Calculated density of states near the Fermi level, change in volume per atom and substitution energy of point defects in crystals that contain tellurium

Calculated with r2SCAN+D3(BJ)-ATM in the unnamed code, the density of states near the Fermi level, change in volume per atom and substitution energy of 7 point defects in crystals that contain tellurium are collected in the table below.

| crystal | crystal structure | defect | DOS within 0.4 eV of the Fermi level (states/eV per atom) | change in volume (%) | substitution energy (eV) |
|---|---|---|---|---|---|
| TaMoTeS3 | P3m1 | Bi-doped, cell of 24 atoms | 0.190 | 4.6 | 4.7 |
| TiTe2 | CdI2 type | Bi-doped, cell of 27 atoms | 0.418 | 4.2 | 2.8 |
| ZrTe | WC type | I-doped, cell of 36 atoms | 0.327 | 0.2 | 1.2 |
| Pt3Te4 | R-3m | Se-doped, cell of 28 atoms | 0.312 | -0.8 | 0.1 |
| Hf3Te2S4 | P3m1 | Zr-doped, cell of 36 atoms | 0.198 | 0.1 | 0.0 |
| PtTeS | P-3m1 | Cl-doped, cell of 24 atoms | 0.291 | 3.2 | -0.4 |
| Hf5Te4 | I4/m | P-doped, cell of 27 atoms | 0.569 | -1.1 | -0.5 |

Where substitution energy is higher, change in volume per atom is usually larger too. One exception: Se-doped Pt3Te4 has the higher substitution energy (0.1 eV against -0.4 eV for Cl-doped PtTeS), yet its change in volume per atom (-0.8 %) is smaller than that of Cl-doped PtTeS (3.2 %). Substitution energy ranges from -0.5 eV for P-doped Hf5Te4 up to 4.7 eV for Bi-doped TaMoTeS3.

The defects are neutral, and their energies are for atoms exchanged with the pure elements.